The Fermi velocity and lattice parameter c of crystals of the WC type

Calculations with vdW-DF-cx in SIESTA supplied the Fermi velocity and lattice parameter c of the 6 crystals of the WC type shown in the table. Unlike the other columns, the mean atomic mass derives from the formula rather than from the calculations.

```
crystal  mean Fermi velocity (×10⁵ m/s)   c (Å)  mean atomic mass (u)
TiCu                                3.0  4.5393                    56
NbS                                 5.7  3.3146                    62
MoP                                 6.2  3.1994                    63
InP                                 8.4  3.4579                    73
RuMo                                5.1  4.4127                    99
HfAl                                3.7  4.8449                   103
```

A higher Fermi velocity tends to go with a smaller lattice parameter c, although not in every case. Take InP and NbS. The Fermi velocity of InP is higher, 8.4 ×10⁵ m/s against 5.7 ×10⁵ m/s, but its lattice parameter c, 3.4579 Å, is larger than that of NbS, 3.3146 Å. The lattice parameter c ranges from 3.1994 Å for MoP to 4.8449 Å for HfAl.